Computed maximum gap near the Fermi level and distance to the site's neighbours of point defects in crystals that contain platinum

The table lists maximum gap near the Fermi level and distance to the site's neighbours for 11 point defects in crystals that contain platinum. All values were calculated with PBEsol in VASP.

```
crystal	crystal structure	defect	max. gap near the Fermi level (eV)	mean distance to neighbours (Å)
PtS	P4_2/mmc	Cl-doped, cell of 32 atoms	0.30	2.39
PtGeO3	Cc	25% Ga	0.46	2.01
Rb2PtCl6	Fm-3m	4.17% Se	0.58	2.42
PtSeS	–	N-doped, sheet, cell of 36 atoms	0.76	2.09
PtSe2	–	25% In, sheet	0.79	2.71
TiPtSn	half-Heusler	Hf-doped, cell of 24 atoms	0.80	2.70
Pt4TeSe3S4	–	25% Ga, sheet	0.82	2.54
HfPtSi	half-Heusler	25% Co	1.07	2.49
ZrPtGe	half-Heusler	Ir-doped, cell of 24 atoms	1.26	2.63
Ca6PtO8	Fm-3m	F-doped, cell of 60 atoms	1.77	2.44
Cs2PtF6	P-3m1	25% Sr	1.78	2.97
```

For the distance to the site's neighbours, PtGeO3 with 25% Ga marks the low end of the table and Cs2PtF6 with 25% Sr the high end. The distance to the site's neighbours and the maximum gap near the Fermi level tend to rise together.

One exception involves PtSe2 with 25% In and F-doped Ca6PtO8. Of the two, PtSe2 with 25% In has the larger distance to the site's neighbours, 2.71 Å to 2.44 Å. Its maximum gap near the Fermi level, at 0.79 eV, is smaller than the 1.77 eV of F-doped Ca6PtO8. Consider Rb2PtCl6 with 4.17% Se and F-doped Ca6PtO8. Their distance to the site's neighbours is almost equal, at 2.42 Å and 2.44 Å. Their maximum gap near the Fermi level is not, at 0.58 eV and 1.77 eV.